## Results for crystals of space group P6_3/mmc that contain carbon: volume per atom and density

The volume per atom and density of 10 crystals of space group P6_3/mmc that contain carbon were computed at the LDA level with VASP. The table below collects the results. The mean atomic mass was not a result of the calculations. It followed directly from the formula.

```
crystal  mean atomic mass (u)  volume per atom (Å³)  density (g/cm³)
Cr2AlC                     36                  10.5              5.6
Ti3C2                      34                  11.8              4.7
Ti2GeC                     45                  12.7              5.9
Re2C                      128                  11.3             18.8
Nb2SnC                     79                  15.3              8.6
Nb2AlC                     56                  14.1              6.6
Ti2CS                      35                  11.8              4.9
V2AlC                      35                  11.4              5.1
Ti2AlC                     34                  13.3              4.2
Ti3AlC2                    32                  12.2              4.4
```

Of all entries, the volume per atom of Nb2SnC was largest (15.3 Å³), and that of Cr2AlC was smallest (10.5 Å³). In these results, mean atomic mass and volume per atom did not appear to be related in any clear way. Densities calculated with LDA are usually slightly too high because the volumes are usually slightly smaller than measured.